Here are 9 point defects in crystals that contain rubidium. We calculated their defect formation energy and maximum shift of a host atom with PET-MAD-S 1.6, using UPET.

| crystal | crystal structure | defect | defect formation energy (eV) | max. shift of a host atom (Å) |
|---|---|---|---|---|
| RbWN2F | P4/mmm | Rb vacancy, cell of 29 atoms | 3.102 | 0.1 |
| Rb2WCl6 | Fm-3m | Rb vacancy, cell of 35 atoms | 3.087 | 0.1 |
| RbZn4As3 | P4/mmm | As-on-Zn antisite, cell of 32 atoms | 1.972 | 0.1 |
| RbAgF3 | cubic perovskite | Rb vacancy, cell of 34 atoms | 5.107 | 0.1 |
| RbW2O6 | Fm-3m | W interstitial, cell of 37 atoms | 7.127 | 0.1 |
| Rb2AgPdF6 | I4/mmm | F vacancy, cell of 29 atoms | 3.035 | 0.3 |
| RbTlTe | Pnma | Tl interstitial, cell of 25 atoms | 1.068 | 0.4 |
| RbBiTe2 | P6_3/mmc | Rb interstitial, cell of 33 atoms | 0.218 | 1.2 |
| Rb2Li2SeS | P2_1/m | Se interstitial, cell of 25 atoms | 0.961 | 1.3 |

Put the defect formation energy next to the maximum shift of a host atom. Mostly, when one goes up, the other goes down. Here's an exception. The defect formation energy of the F vacancy in Rb2AgPdF6, 3.035 eV, is higher than the 1.972 eV of the As-on-Zn antisite in RbZn4As3. Even so, the maximum shift of a host atom of the F vacancy in Rb2AgPdF6 is larger: 0.3 Å, where the As-on-Zn antisite in RbZn4As3 has 0.1 Å.

The defect formation energy runs from 0.218 eV for the Rb interstitial in RbBiTe2 up to 7.127 eV for the W interstitial in RbW2O6. Now group them. Crystals that contain tungsten: 3 of them, mean defect formation energy 4.439 eV. All the others: mean defect formation energy 2.060 eV.

These are neutral defects. Any atom added or removed comes from or goes to the pure element.